The table covers 8 antimony-doped crystals. Its columns give the distance to the site's neighbours and change in volume per atom, computed with PET-OMat-S+D3(BJ) in UPET.

```
crystal,crystal structure,defect,mean distance to neighbours (Å),change in volume (%)
ZnCdTe2,P-4m2,"Sb-doped, cell of 32 atoms",2.982,1.68
WS2,P6_3/mmc,"Sb-doped, +2.4% biaxial strain in the (0001) plane, cell of 24 atoms",2.746,1.63
SnSeS,P3m1,"Sb-doped, +0.75% biaxial strain in the (0001) plane, cell of 27 atoms",2.894,-0.42
HfSnS4,Imma,"Sb-doped, cell of 24 atoms",2.557,7.20
WMoSe4,P-6m2,"Sb-doped, +2.4% biaxial strain in the (0001) plane, cell of 24 atoms",2.718,0.63
AlN,wurtzite,"Sb-doped, cell of 72 atoms",2.021,0.96
MoSeS,P6_3mc,"Sb-doped, cell of 24 atoms",2.731,2.02
W2Mo2SeS7,Cm,"Sb-doped, cell of 24 atoms",2.762,1.94
```

Sb-doped ZnCdTe2 has the largest distance to the site's neighbours in the table, at 2.982 Å. Sb-doped AlN has the smallest distance to the site's neighbours, at 2.021 Å. Knowing the change in volume per atom of a crystal here does not help to guess its distance to the site's neighbours.